The formation energy and maximum atomic spin moment listed here for 9 crystals of three elements are calculated values (r2SCAN, the unnamed code).

| crystal | structure | formation energy (eV/atom) | max. spin moment of an atom (μB) |
|---|---|---|---|
| CrCuS2 | P-3m1 | -0.71 | 2.80 |
| K2CuCl4 | P4/mmm | -1.61 | 0.56 |
| TmInAg2 | Heusler | -0.29 | 1.55 |
| MnCo5Ni2 | I4/mmm | -0.06 | 3.47 |
| VPb2O4 | I4/mmm | -1.78 | 0.92 |
| Na6MnCl8 | Fm-3m | -2.01 | 4.47 |
| BaCoF6 | R-3m | -2.81 | 3.47 |
| FeNiPt2 | P4/mmm | -0.31 | 3.48 |
| Co3Ni2Pt | I4_1/amd | -0.07 | 2.04 |

No consistent trend links formation energy and maximum atomic spin moment in these data. Crystals that contain nickel (3 in the table) average -0.15 eV/atom in formation energy, while the others average -1.53 eV/atom. Of all entries, MnCo5Ni2 reaches the highest formation energy, -0.06 eV/atom, while BaCoF6 has the lowest formation energy, -2.81 eV/atom.